**Films with (001) faces: band gap and ionisation energy**

The table below lists the band gap and ionisation energy of 8 films with (001) faces, as calculated with r2SCAN in the unnamed plane-wave code.

```
crystal       crystal structure                     film  band gap (eV)  ionisation energy (eV)
ThGeO4(001)              I4_1/a                   11.5 Å           4.52                    7.03
BaMoO4(001)              I4_1/a                   12.6 Å           4.39                    7.14
TaGaO4(001)                P2/c                    9.9 Å           3.43                    7.24
SrMoO4(001)              I4_1/a                    6.1 Å           4.27                    7.29
TiO2(001)              I4_1/amd                    9.7 Å           1.82                    6.46
CdO(001)              rock salt                    9.4 Å           0.29                    4.98
CuAgCl2(001)                  –  11 Å, Cu at the surface           0.86                    5.37
Sr3SiO(001)                Pnma                   10.6 Å           0.29                    1.90
```

Crystals with a larger band gap tend, on the whole, to have a higher ionisation energy as well. An exception is ThGeO4(001) compared with TaGaO4(001): its band gap is larger, 4.52 eV against 3.43 eV, yet its ionisation energy, 7.03 eV, is lower than the 7.24 eV of TaGaO4(001).